The values in the table are not measured but calculated: lattice parameter a and formation energy for 13 crystals of space group Pm-3, obtained with SevenNet-l3i5 in SevenNet.

\begin{tabular}{lrr}
\hline
crystal & a (Å) & formation energy (eV/atom) \\
\hline
InW6Sn & 5.1470 & 0.3646 \\
Ta6AgAu & 5.2559 & 0.1229 \\
Ta6CuAu & 5.1982 & 0.0613 \\
Mn6FeNi & 4.4880 & -0.0154 \\
Nb6AlIn & 5.2770 & -0.0862 \\
AlInMo6 & 5.0455 & -0.0911 \\
V6AlSb & 4.8798 & -0.1714 \\
Nb6AlSn & 5.2742 & -0.1792 \\
V6FeNi & 4.6607 & -0.1958 \\
V6AlAs & 4.7850 & -0.2998 \\
V6NiSi & 4.6771 & -0.3167 \\
AlMo6Si & 4.9468 & -0.3230 \\
NaLuPd6O8 & 5.8146 & -1.0918 \\
\hline
\end{tabular}

Looking down the lattice parameter a column, the largest value belongs to NaLuPd6O8 (5.8146 Å) and the smallest to Mn6FeNi (4.4880 Å). Knowing the lattice parameter a of a crystal here tells us little about its formation energy. Averaged over the 3 crystals that contain nickel, the lattice parameter a is 4.6086 Å, against 5.1624 Å for the remaining crystals.